### Volume per atom, Fermi velocity and density of crystals of space group P-6m2

The table below lists the volume per atom, Fermi velocity and density of 6 crystals of space group P-6m2, calculated with PBEsol in the unnamed plane-wave code. The mean atomic mass needs no calculation, since the formula alone fixes it.

```json
[
  {"crystal": "InAg2Sb", "volume per atom (Å³)": 22.4, "mean Fermi velocity (×10⁵ m/s)": 9.369, "density (g/cm³)": 8.387, "mean atomic mass (u)": 113},
  {"crystal": "Zn2AsI", "volume per atom (Å³)": 21.7, "mean Fermi velocity (×10⁵ m/s)": 5.870, "density (g/cm³)": 6.365, "mean atomic mass (u)": 83},
  {"crystal": "Cu2PdSn", "volume per atom (Å³)": 16.4, "mean Fermi velocity (×10⁵ m/s)": 7.515, "density (g/cm³)": 8.905, "mean atomic mass (u)": 88},
  {"crystal": "In2CoCu", "volume per atom (Å³)": 16.3, "mean Fermi velocity (×10⁵ m/s)": 3.430, "density (g/cm³)": 8.966, "mean atomic mass (u)": 88},
  {"crystal": "Ni2AsBr", "volume per atom (Å³)": 15.7, "mean Fermi velocity (×10⁵ m/s)": 3.298, "density (g/cm³)": 7.188, "mean atomic mass (u)": 68},
  {"crystal": "TaMoN2", "volume per atom (Å³)": 10.3, "mean Fermi velocity (×10⁵ m/s)": 4.896, "density (g/cm³)": 12.309, "mean atomic mass (u)": 76}
]
```

The volume per atom ranges from 10.3 Å³ for TaMoN2 up to 22.4 Å³ for InAg2Sb. As a rule, the volume per atom and the Fermi velocity go up together here, though not in every case. It does not hold for Zn2AsI and Cu2PdSn. Here the crystal with the larger volume per atom, Zn2AsI (21.7 Å³ against 16.4 Å³), is also the one whose Fermi velocity is lower (5.870 ×10⁵ m/s against 7.515 ×10⁵ m/s).